**Results for crystals of two elements: maximum atomic spin moments**

We look at 8 crystals of two elements in this table. The maximum atomic spin moments were calculated with WC, using Quantum ESPRESSO 7.5. We did not relax the structures with the same method. That step was done with PBEsol. The mean atomic mass is listed for comparison. It is worked out from the formula alone.

| crystal | structure | mean atomic mass (u) | max. spin moment of an atom (μB) |
|---|---|---|---|
| Fe3O4 | Fd-3m | 33.08 | 3.454 |
| Mn3Pt | P-4m2 | 89.97 | 2.615 |
| Co3O4 | Fd-3m | 34.40 | 2.077 |
| CoAg3 | Cu3Au type | 95.64 | 1.704 |
| FeSn2 | I4/mcm | 97.75 | 1.655 |
| CoRu2 | P6_3/mmc | 87.02 | 1.200 |
| Mg2Co | P6_222 | 35.85 | 1.167 |
| Co3Si2 | P-6m2 | 46.59 | 0.614 |

Knowing the maximum atomic spin moment of a crystal in this table does not tell you much about its mean atomic mass. Fe3O4 has the largest maximum atomic spin moment in the table, at 3.454 μB. Co3Si2 has the smallest maximum atomic spin moment, at 0.614 μB.